Consider the following 7 crystals with the spinel structure. Their minimum direct gaps were calculated using the unnamed code at the HSE06 level, and the results are given in the table. Before these calculations were made, each structure was relaxed using PBE. We should add that the mean atomic mass comes from the formula of each crystal rather than from the calculations.

```
crystal  mean atomic mass (u)  minimum direct gap (eV)
Mg2SnO4                    33                     3.53
MgRh2O4                    42                     3.15
ZnRh2O4                    48                     2.92
CdRh2O4                    55                     2.76
MnIn2O4                    50                     2.15
Zn2SnO4                    45                     2.12
Cd2SnO4                    58                     1.62
```

The mean atomic mass and the minimum direct gap broadly move in opposite directions: the crystals with a higher mean atomic mass are, for the most part, those with a smaller minimum direct gap. This does not hold for every pair. Although the mean atomic mass of CdRh2O4 (55 u) is higher than that of Zn2SnO4 (45 u), the minimum direct gap of CdRh2O4 is larger: 2.76 eV against 2.12 eV.